Here we turn to 7 crystals that contain arsenic. Their density, maximum zone-centre phonon frequency without LO shift and density of states near the Fermi level, as calculated with PBEsol in GPAW, are listed in the table that follows.

<table>
<tr><th>crystal</th><th>density (g/cm³)</th><th>max. phonon at Γ, no LO shift (cm⁻¹)</th><th>DOS within 0.2 eV of the Fermi level (states/eV per atom)</th></tr>
<tr><td>Ni2AsI (R3m)</td><td>6.467</td><td>277.4</td><td>0.97</td></tr>
<tr><td>PbAs (WC type)</td><td>9.636</td><td>76.3</td><td>0.59</td></tr>
<tr><td>RbZrFeAs2 (I-4m2)</td><td>5.021</td><td>279.2</td><td>0.52</td></tr>
<tr><td>ZnInAs (half-Heusler)</td><td>6.163</td><td>135.4</td><td>0.32</td></tr>
<tr><td>BeGeAs2 (P3m1)</td><td>4.869</td><td>532.0</td><td>0.07</td></tr>
<tr><td>AlBSbAs (Pmm2)</td><td>4.748</td><td>553.2</td><td>0.07</td></tr>
<tr><td>BeGeAs2 (R3m)</td><td>4.872</td><td>530.0</td><td>0.06</td></tr>
</table>

Of the crystals in the table, Ni2AsI has the highest density of states near the Fermi level, 0.97 states/eV per atom, and BeGeAs2 (R3m) the lowest, 0.06 states/eV per atom. The table suggests that the density of states near the Fermi level generally follows the density: crystals whose density is higher mostly have a density of states near the Fermi level that is higher too. Looking closely, BeGeAs2 (R3m) and AlBSbAs do not fit the pattern. The density is 4.872 g/cm³ for BeGeAs2 (R3m) and 4.748 g/cm³ for AlBSbAs, while the density of states near the Fermi level is 0.06 states/eV per atom for BeGeAs2 (R3m) and 0.07 states/eV per atom for AlBSbAs, so the density of states near the Fermi level of BeGeAs2 (R3m) is lower.